# Table of maximum atomic spin moments for crystals that contain oxygen

Listed below are 12 crystals that contain oxygen with their maximum atomic spin moments, calculated in VASP at the LAK level. Structural relaxation was done in advance, with PBEsol. Unlike the other columns, the mean atomic mass comes directly from the formula.

| crystal | structure | mean atomic mass (u) | max. spin moment of an atom (μB) |
|---|---|---|---|
| LaScMn2O6 | P-3m1 | 38.97 | 3.75 |
| BaRu2PbO6 | I-42m | 64.27 | 1.40 |
| TiVO4 | P2_1/c | 27.13 | 0.98 |
| SrRuO3 | I4/mcm | 47.34 | 1.44 |
| GdBrO | P4/nmm | 84.38 | 6.70 |
| NaVCuO4 | Cmcm | 28.78 | 0.73 |
| TaVO4 | P-42_1m | 49.31 | 1.80 |
| HfVO4 | Pmc2_1 | 48.90 | 1.06 |
| Ho2SeO2 | P-3m1 | 88.17 | 3.87 |
| TaVO4 | P2_1/c | 49.31 | 1.82 |
| BiFeO3 | R3m | 62.56 | 4.19 |
| NdGaO3 | Pnma | 52.39 | 2.73 |

The maximum atomic spin moment is largest for GdBrO, at 6.70 μB, and smallest for NaVCuO4, at 0.73 μB. Crystals with a larger maximum atomic spin moment tend to have a higher mean atomic mass. The tendency does not hold for LaScMn2O6 compared with BaRu2PbO6. Although the maximum atomic spin moment of LaScMn2O6 is larger, at 3.75 μB against 1.40 μB, its mean atomic mass of 38.97 u is lower than the 64.27 u of BaRu2PbO6. The mean maximum atomic spin moment is 1.28 μB among the 5 crystals that contain vanadium and 3.44 μB among the others.